Using PBEsol as implemented in FLEUR MaX-R8.1, we computed the minimum direct gaps of 10 crystals that contain antimony. The table below summarizes these values. The calculations start from structures that had already been relaxed with rev-vdW-DF2. Unlike the other columns, the mean atomic mass comes from the formula rather than from the calculations.

| crystal | structure | minimum direct gap (eV) | mean atomic mass (u) |
|---|---|---|---|
| Sb2S3 | Pnma | 1.19 | 67.9 |
| GeSb2Te2S2 | R3m | 0.74 | 90.8 |
| Sc2GeSb2S7 | P-3m1 | 0.69 | 52.5 |
| Sc2GeSb2Te7 | P-3m1 | 0.49 | 108.3 |
| ScGe2SbTe5 | P3m1 | 0.42 | 105.6 |
| Sc2GeSb2Se7 | P-3m1 | 0.40 | 79.9 |
| Ge2Sb2Te5 | P-3m1 | 0.28 | 114.1 |
| GeBi2Sb2Te7 | P-3m1 | 0.23 | 135.6 |
| SnBiSbTe4 | R3m | 0.20 | 137.1 |
| Ge2BiSbSe5 | P3m1 | 0.15 | 96.8 |

There is a broad tendency for the mean atomic mass to be lower in crystals whose minimum direct gap is larger. The trend does not hold for Ge2Sb2Te5 and Ge2BiSbSe5. Although the minimum direct gap of Ge2Sb2Te5, 0.28 eV, is larger than that of Ge2BiSbSe5, 0.15 eV, its mean atomic mass is higher, at 114.1 u against 96.8 u. The 3 crystals that contain sulfur have a mean minimum direct gap of 0.87 eV, while the others average 0.31 eV.